Formation energy, bulk modulus, Young's modulus and maximum zone-centre phonon frequency without LO shift of crystals of two elements

Here, 11 crystals of two elements are listed with their formation energy, bulk modulus, Young's modulus and maximum zone-centre phonon frequency without LO shift. Each value was computed with PET-OMat-S in UPET.

```
crystal,structure,formation energy (eV/atom),bulk modulus (GPa),Young's modulus (GPa),"max. phonon at Γ, no LO shift (cm⁻¹)"
Cd3Sb2,Pn-3m,0.084,39.77,7.19,122.3
Ge4C,I-4m2,0.416,83.94,134.15,538.2
CuSi2,I4/mcm,0.252,105.12,51.36,303.5
NiS3,Pmmm,0.186,110.65,112.58,340.2
CoRh,Pm,0.067,153.96,261.29,255.6
Pd5Pt,Pmmm,-0.019,174.57,113.43,205.3
Ni7Pd,C2/m,0.025,198.67,222.62,298.7
Ta7Ni6,R-3m,-0.271,201.42,231.66,336.2
VMn,CsCl type,-0.313,221.60,294.71,245.8
NbMo2,P-3m1,-0.072,225.79,219.73,230.3
Pd2Pt7,P-31m,-0.023,227.04,114.48,183.3
```

In most cases, a higher formation energy goes with a lower bulk modulus. One exception can be seen when CuSi2 is compared with Cd3Sb2. CuSi2 has the higher formation energy, 0.252 eV/atom against 0.084 eV/atom. But its bulk modulus is higher, 105.12 GPa against 39.77 GPa. Of the crystals in the table, 3 contain palladium. Their mean bulk modulus is 200.09 GPa. The mean bulk modulus of all others is 142.78 GPa.